# Table of maximum zone-centre phonon frequency without LO shift, Poisson's ratio and minimum optical phonon frequency for crystals of space group P2/m

Calculated values of maximum zone-centre phonon frequency without LO shift, Poisson's ratio and minimum optical phonon frequency are given below for 13 crystals of space group P2/m. All were obtained with SevenNet-l3i5 in SevenNet 0.13.0.

| crystal | max. phonon at Γ, no LO shift (cm⁻¹) | Poisson's ratio | min. optical phonon at Γ (cm⁻¹) |
|---|---|---|---|
| MnCoB8 | 874.2 | 0.26 | 142 |
| AlGaSnO5 | 755.5 | 0.30 | 66 |
| Hf2TiNbO8 | 737.7 | 0.33 | 21 |
| HfZn4SnO8 | 665.3 | 0.33 | 48 |
| HfWMo2N4 | 604.4 | 0.33 | −94 |
| Fe2CoNi | 326.3 | 0.35 | 107 |
| CoNi4Ru3 | 296.9 | 0.35 | 50 |
| CoNi2Pt | 291.4 | 0.34 | 69 |
| CoNiRu2 | 282.0 | 0.36 | 61 |
| NiMo | 266.6 | 0.41 | −29 |
| Ni3AuSn4 | 235.5 | 0.38 | 38 |
| FeNiPt2 | 229.7 | 0.37 | −34 |
| NbVW2 | 219.0 | 0.41 | 94 |

For MnCoB8, a maximum zone-centre phonon frequency without LO shift of 874.2 cm⁻¹ is obtained, the highest in the table. The lowest, 219.0 cm⁻¹, is obtained for NbVW2. On the whole, the Poisson's ratio is lower where the maximum zone-centre phonon frequency without LO shift is higher, although the tendency is not strict. One departure from this is found for NiMo compared with FeNiPt2. The maximum zone-centre phonon frequency without LO shift is higher for NiMo (266.6 cm⁻¹ against 229.7 cm⁻¹), but the Poisson's ratio is higher (0.41 against 0.37). If the table is divided, the 7 crystals that contain nickel give a mean maximum zone-centre phonon frequency without LO shift of 275.5 cm⁻¹, and the others give 642.7 cm⁻¹. A negative value in the phonon frequency table is to be read as an imaginary frequency. It shows that the structure cannot be regarded as stable in this form.